## A computational survey of volumes per atom in crystals of space group P-3m1 that contain oxygen

The table lists the volumes per atom of 18 crystals of space group P-3m1 that contain oxygen, calculated at the SevenNet-0+D3(BJ) level with SevenNet. Unlike the other columns, the mean atomic mass is determined by the formula alone and not by the calculations.

```
crystal      volume per atom (Å³)  mean atomic mass (u)
CaH2O2                     10.593                 14.82
TiP2O6F2                   13.112                 22.16
BaLi2MgP2O8                11.993                 26.10
CdH2O2                     10.119                 29.28
K3NaSe2O8                  16.162                 30.44
MgZn2O3                     9.742                 33.84
ZrMo2O8                    16.075                 37.37
LaYAl2O6                   12.676                 37.78
ScGa2InO6                  11.456                 39.52
LuYAl2O6                   11.523                 41.38
Ba3ZrTi2O9                 13.579                 49.53
Hf2TiO6                    10.236                 55.65
Ga2InBiO6                  12.622                 55.92
Ba3ZrSn2O9                 14.651                 58.98
In2Cd2O5                   13.482                 59.38
ZrHf2O6                    10.875                 60.47
Ce2HfO6                    12.444                 61.64
Gd2O3                      14.105                 72.50
```

A comparison of the volume per atom with the mean atomic mass yields no discernible pattern across this set. Among the crystals considered, K3NaSe2O8 has the largest volume per atom (16.162 Å³), while MgZn2O3 has the smallest (9.742 Å³). The volume per atom of CdH2O2 (10.119 Å³) is close to that of Hf2TiO6 (10.236 Å³), whereas their mean atomic mass values, 29.28 u and 55.65 u, are distinctly different.